Worked example with point defects in crystals that contain sodium: maximum atomic spin moment and gap between filled and empty levels

Below you will find 8 point defects in crystals that contain sodium. Their maximum atomic spin moment and gap between filled and empty levels were calculated with PBEsol, and Quantum ESPRESSO was the program used.

| crystal | crystal structure | defect | max. spin moment of an atom (μB) | gap between filled and empty levels (eV) |
|---|---|---|---|---|
| Na3AuS2 | R-3c | 12.5% As | 0.235 | 0.0 |
| NaCrSe2 | R-3m | Cr vacancy, cell of 27 atoms | 2.606 | 0.0 |
| NaGaSi2O6 | C2/c | Cd-doped, cell of 40 atoms | 0.128 | 0.0 |
| NaNbO3 | R-3 | Na vacancy, cell of 39 atoms | 0.092 | 0.0 |
| Na2GeO3 | Cmc2_1 | Al-doped, cell of 36 atoms | 0.331 | 0.1 |
| Na3BiO4 | Cmmm | 25% N, −0.8% biaxial strain in the (001) plane | 0.651 | 0.2 |
| NaCuO | I4/mmm | Co-doped, cell of 36 atoms | 1.661 | 0.6 |
| NaNO3 | R-3c | 8.33% F | 0.192 | 0.8 |

Next, look at maximum atomic spin moment against gap between filled and empty levels. Here the values do not follow any clear pattern.